A computational survey of maximum atomic spin moment, formation energy and density in crystals that contain tellurium

Using VASP 6.6.1 at the r2SCAN+rVV10 level, I obtained the maximum atomic spin moment, formation energy and density for 9 crystals that contain tellurium, as tabulated below.

\begin{tabular}{lrrrr}
\hline
crystal & structure & max. spin moment of an atom (μB) & formation energy (eV/atom) & density (g/cm³) \\
\hline
MnTeS & P-6m2 & 3.7 & -0.425 & 5.343 \\
Mn3TeO6 & R-3 & 4.5 & -1.793 & 5.394 \\
Cr2TeI2O & Pmm2 & 3.5 & -0.745 & 5.438 \\
Ga2Fe2Te5 & P-3m1 & 3.3 & -0.119 & 5.982 \\
V4Te7Se & P3m1 & 1.3 & -0.454 & 6.373 \\
MnTe2 & P6\_3mc & 3.7 & -0.408 & 6.417 \\
VTe2 & P6\_3mc & 1.6 & -0.430 & 6.420 \\
ReWTe4 & P-6m2 & 1.0 & 0.052 & 9.303 \\
ReWTe4 & P-3m1 & 1.0 & 0.042 & 9.379 \\
\hline
\end{tabular}

In general, the density is lower where the maximum atomic spin moment is larger, although the trend is not strict. Compare MnTe2 and Ga2Fe2Te5. The maximum atomic spin moment of MnTe2 is larger (3.7 μB against 3.3 μB), but its density is higher (6.417 g/cm³ against 5.982 g/cm³), contrary to the tendency. The 3 crystals that contain manganese have a mean maximum atomic spin moment of 4.0 μB, against 1.9 μB for the rest.